The table lists the defect formation energy and maximum shift of a host atom of 9 point defects in crystals that contain germanium, calculated with PBEsol in the unnamed code.

```
crystal     crystal structure                                                                        defect  defect formation energy (eV)  max. shift of a host atom (Å)
SrAlGe                  P-6m2                                           Al-on-Ge antisite, cell of 24 atoms                          0.80                           0.02
GeBi2Te4                    –                     Bi-on-Te antisite (next to 3 Ge), sheet, cell of 28 atoms                          0.94                           0.05
TiPtGe           half-Heusler                                             Ti interstitial, cell of 49 atoms                          1.08                           0.10
ZnCu2GeTe4                I-4  Ge-on-Zn antisite, +0.8% biaxial strain in the (001) plane, cell of 40 atoms                          1.58                           0.15
Ca2Ge            antifluorite                                             Ca interstitial, cell of 49 atoms                          1.28                           0.17
SiGe5N8                   I-4                           N vacancy (next to 2 Ge and 1 Si), cell of 27 atoms                          3.34                           0.19
Si2Ge3SnN8                 Pm                                     N vacancy (site 3 of 8), cell of 41 atoms                          4.32                           0.31
MgGeSbN                  P3m1                                                  Ge vacancy, cell of 35 atoms                          1.70                           0.40
GeO2                   P3_221                                              O interstitial, cell of 28 atoms                          1.77                           0.94
```

In most cases, a crystal whose maximum shift of a host atom is larger also has a higher defect formation energy. The Ge vacancy in MgGeSbN and the N vacancy in SiGe5N8 run against this tendency. The Ge vacancy in MgGeSbN has the larger maximum shift of a host atom, 0.40 Å against 0.19 Å, but its defect formation energy, 1.70 eV, is lower than the 3.34 eV of the N vacancy in SiGe5N8. The O interstitial in GeO2 and the N vacancy in Si2Ge3SnN8 deviate too: the larger maximum shift of a host atom belongs to the O interstitial in GeO2 (0.94 Å, against 0.31 Å for the N vacancy in Si2Ge3SnN8), but so does the lower defect formation energy (1.77 eV, against 4.32 eV). Mean defect formation energy: 3.12 eV for the 3 crystals that contain nitrogen, 1.24 eV for the rest. Highest value of defect formation energy: the N vacancy in Si2Ge3SnN8, 4.32 eV. Lowest value: the Al-on-Ge antisite in SrAlGe, 0.80 eV.

Defect energies are for neutral defects, with atoms exchanged with the pure elements.